### Survey of mean nearest-neighbour distance, electron–phonon coupling constant and phonon-limited resistivity at 300 K across crystals of space group Pm-3m that contain nitrogen

The table below lists the mean nearest-neighbour distance, electron–phonon coupling constant and phonon-limited resistivity at 300 K of 11 crystals of space group Pm-3m that contain nitrogen, calculated with r2SCAN in the unnamed plane-wave code.

| crystal | mean nearest-neighbour distance (Å) | electron–phonon coupling λ | resistivity from phonons at 300 K (μΩ cm) |
|---|---|---|---|
| Zr4BN3 | 2.33 | 0.60 | 23 |
| Sc3AlN | 2.38 | 0.19 | 23 |
| Zr3TiN4 | 2.26 | 1.04 | 23 |
| Ca3GeN | 2.59 | 0.43 | 65 |
| Hf3TiN4 | 2.23 | 1.07 | 23 |
| HfTi3CN3 | 2.17 | 0.60 | 18 |
| Hf4BN3 | 2.30 | 0.59 | 21 |
| ZrHf3N4 | 2.27 | 0.92 | 15 |
| Ti4BN3 | 2.14 | 0.63 | 26 |
| La3AlN | 2.76 | 0.38 | 41 |
| ZrTi3N4 | 2.17 | 0.92 | 23 |

The data suggest an inverse tendency: where the mean nearest-neighbour distance is larger, the electron–phonon coupling constant is usually smaller. One departure from the trend concerns Zr3TiN4 and Ti4BN3. With 2.26 Å against 2.14 Å, Zr3TiN4 has the larger mean nearest-neighbour distance, but its electron–phonon coupling constant (1.04) is larger than that of Ti4BN3 (0.63). Another departure is seen for ZrHf3N4 relative to HfTi3CN3, where a larger mean nearest-neighbour distance of 2.27 Å, against 2.17 Å, is accompanied by an electron–phonon coupling constant that is larger (0.92 as opposed to 0.60 for HfTi3CN3). Along the series Ti4BN3 2.14 Å, Zr4BN3 2.33 Å, Hf4BN3 2.30 Å, in which one element moves down a group of the periodic table, the mean nearest-neighbour distance does not change in one direction throughout.